We calculated the maximum shift of a host atom and outward shift of the neighbours of 20 point defects in crystals that contain manganese. The method was PBEsol, and the runs were done in VASP 6.6.1.

```
crystal	crystal structure	defect	max. shift of a host atom (Å)	mean outward shift of neighbours (Å)
K2V2MnO7	P-42_1m	V vacancy, cell of 23 atoms	2.2	-0.41
CaMnSi	P4/nmm	Mn vacancy, cell of 23 atoms	0.5	-0.39
Li2MnSiO4	I-42m	Si-on-Mn antisite, cell of 32 atoms	0.4	-0.21
MnAlCu2	Heusler	Cu vacancy, cell of 31 atoms	0.1	-0.09
MnCr2O4	I4_1md	Cr-on-Mn antisite, cell of 28 atoms	0.1	-0.03
Mn2As	P4/nmm	Mn vacancy (13-fold site), cell of 23 atoms	0.1	0.01
MnInO3	P6_3/mmc	O vacancy (3-fold site), cell of 29 atoms	0.1	0.02
Ba2TiMnO6	Fm-3m	Ba vacancy, cell of 29 atoms	0.2	0.02
CaMnCoP2	I-4m2	Co-on-Mn antisite, cell of 25 atoms	0.0	0.03
MnAlGe	P4/nmm	Al-on-Mn antisite, cell of 24 atoms	0.2	0.04
SrMnO3	I4/mcm	O vacancy (site 1 of 2), cell of 39 atoms	0.2	0.04
MnPtSb	half-Heusler	Mn vacancy, cell of 23 atoms	0.1	0.07
MnCdSe2	C2/m	Cd-on-Mn antisite, cell of 32 atoms	0.1	0.09
LiMnO2	Fddd	Mn vacancy, cell of 31 atoms	0.4	0.14
MnH4Cl2O2	C2/m	H vacancy, cell of 35 atoms	0.4	0.14
Li2MnF6	P4_2/mnm	F vacancy (site 2 of 2), cell of 35 atoms	0.3	0.19
NaMnO2	P-1	Mn vacancy, cell of 31 atoms	0.6	0.19
MnRh2O4	spinel	Rh vacancy, cell of 27 atoms	0.2	0.19
MnIn2O4	spinel	Mn vacancy, cell of 27 atoms	0.3	0.20
MnIn2FeO6	P-6m2	In vacancy, cell of 29 atoms	0.4	0.29
```

Sorting by maximum shift of a host atom does not sort the outward shift of the neighbours. The two look unrelated in this set of crystals. Look at the 3 crystals that contain indium. On average their outward shift of the neighbours is 0.17 Å. For the rest it is 0.00 Å. In the table, the In vacancy in MnIn2FeO6 has the largest outward shift of the neighbours. That value is 0.29 Å. At the other end sits the V vacancy in K2V2MnO7, with -0.41 Å.